For 8 point defects in crystals that contain magnesium, I calculated the maximum shift of a host atom and gap between filled and empty levels with r2SCAN, using the unnamed code. The values are collected below.

| crystal | crystal structure | defect | max. shift of a host atom (Å) | gap between filled and empty levels (eV) |
|---|---|---|---|---|
| MgZnO2 | R-3m | Mg-on-Zn antisite, cell of 52 atoms | 0.0 | 3.5 |
| Mg7ZnS8 | Cmmm | S vacancy (site 2 of 3), cell of 31 atoms | 1.1 | 2.2 |
| Mg2TiGeO6 | R3 | Ge interstitial, cell of 41 atoms | 0.6 | 1.8 |
| MgZn7O8 | Amm2 | Mg-on-Zn antisite (site 3 of 4), cell of 32 atoms | 0.0 | 1.6 |
| Mg2SnPbSe4 | Pmm2 | Se vacancy (site 3 of 4), cell of 31 atoms | 0.4 | 0.3 |
| Mg3BN3 | P4/mmm | B vacancy, cell of 55 atoms | 0.3 | 0.0 |
| RbMgF3 | cubic perovskite | Rb vacancy, cell of 39 atoms | 0.1 | 0.0 |
| Na6MgO4 | P6_3mc | Na interstitial, cell of 45 atoms | 0.5 | 0.0 |

In this set of crystals, the gap between filled and empty levels and the maximum shift of a host atom do not appear to be related in any clear way.